Using PBEsol as implemented in VASP 6.6.1, we computed the mean nearest-neighbour distance, density, density of states near the Fermi level and formation energy of 10 crystals that contain tungsten, and the table shows them side by side. These results say nothing about whether each crystal can be made. Some of them have so far existed only on paper.

```
crystal	structure	mean nearest-neighbour distance (Å)	density (g/cm³)	DOS within 0.2 eV of the Fermi level (states/eV per atom)	formation energy (eV/atom)
HfWN2	P-3m1	2.2075	15.2	0.21	-0.99
WAs2	Cmc2_1	2.4674	11.0	0.21	-0.05
VW3	Cmmm	2.6498	16.6	0.48	-0.05
Ta2W2Si3Ge	Pmm2	2.5639	12.1	0.53	-0.17
MnWAsP	P3m1	2.3610	10.2	0.57	-0.31
Zr2Cr2ReW	C2/m	2.7094	11.3	0.60	-0.17
Ti2Ru3W	P4/mmm	2.6208	11.3	0.64	-0.42
TaAlW2Mo4	R-3m	2.6989	12.8	0.71	-0.07
NiPtW2	Pmmm	2.6067	18.3	0.80	-0.08
HfRu2W	Pmmm	2.7152	15.1	0.99	-0.17
```

Sorting the table by density of states near the Fermi level reveals a broad trend: crystals with a higher density of states near the Fermi level mostly have a larger mean nearest-neighbour distance too. NiPtW2 and Zr2Cr2ReW do not fit the pattern. The density of states near the Fermi level of NiPtW2, 0.80 states/eV per atom, is higher than that of Zr2Cr2ReW, 0.60 states/eV per atom, but its mean nearest-neighbour distance is smaller: 2.6067 Å versus 2.7094 Å.